## A table of density, formation energy and lattice parameter a for crystals of space group P4mm that contain carbon

The table lists the density, formation energy and lattice parameter a of 7 crystals of space group P4mm that contain carbon, which I calculated with PBEsol in GPAW 26.7.0. The mean atomic mass is not a calculated result but follows from the formula.

| crystal | mean atomic mass (u) | density (g/cm³) | formation energy (eV/atom) | a (Å) |
|---|---|---|---|---|
| Hf5Nb3C8 | 79.20 | 11.2 | -0.8630 | 3.219 |
| CsLu2AsC | 113.96 | 6.0 | -0.3420 | 4.599 |
| KIn2SbC | 80.50 | 4.9 | 0.5257 | 4.577 |
| KIn2AsC | 71.13 | 4.6 | 0.4516 | 4.394 |
| Na2Zn2SeC | 44.62 | 4.3 | -0.0022 | 3.831 |
| KIn2PC | 62.34 | 4.1 | 0.4590 | 4.291 |
| CsY2AsC | 79.53 | 3.9 | -0.3296 | 4.751 |

At the top of the range in lattice parameter a is CsY2AsC with 4.751 Å, at the bottom Hf5Nb3C8 with 3.219 Å. In general, where the mean atomic mass is higher, the lattice parameter a tends to be larger too. Hf5Nb3C8 and KIn2PC go against this. Hf5Nb3C8 has the higher mean atomic mass of the two (79.20 u against 62.34 u), but its lattice parameter a of 3.219 Å is smaller than the 4.291 Å of KIn2PC.